For 7 crystals that contain fluorine, the volume per atom, band gap and effective hole mass were computed at the PBEsol level with VASP. The results are collected in the table. It cannot be concluded from calculations of this kind that all of these crystals can be made. Some exist only on paper.

\begin{tabular}{lrrrr}
\hline
crystal & structure & volume per atom (Å³) & band gap (eV) & hole mass (mₑ) \\
\hline
BaSr3F8 & Pm-3m & 16.8 & 6.5 & 2.77 \\
CsGaF4 & I-4m2 & 19.7 & 5.7 & 5.44 \\
KLi2InF6 & Fm-3m & 18.0 & 4.5 & 1.86 \\
MgBrF & P6\_3/mmc & 23.0 & 3.9 & 1.56 \\
BaAlAsO3F2 & P-62c & 14.0 & 2.3 & 5.44 \\
La2Lu2N3F3 & Pm & 15.4 & 1.2 & 1.14 \\
Li2YTe2F & Cmmm & 26.1 & 0.4 & 0.45 \\
\hline
\end{tabular}

Among the crystals listed, BaSr3F8 has the largest band gap, at 6.5 eV, and Li2YTe2F the smallest, at 0.4 eV. Crystals with a larger band gap tend to have a larger effective hole mass as well. Against this trend, the effective hole mass of KLi2InF6 (1.86 mₑ) is smaller than that of BaAlAsO3F2 (5.44 mₑ), even though the band gap of KLi2InF6 (4.5 eV) is larger than that of BaAlAsO3F2 (2.3 eV).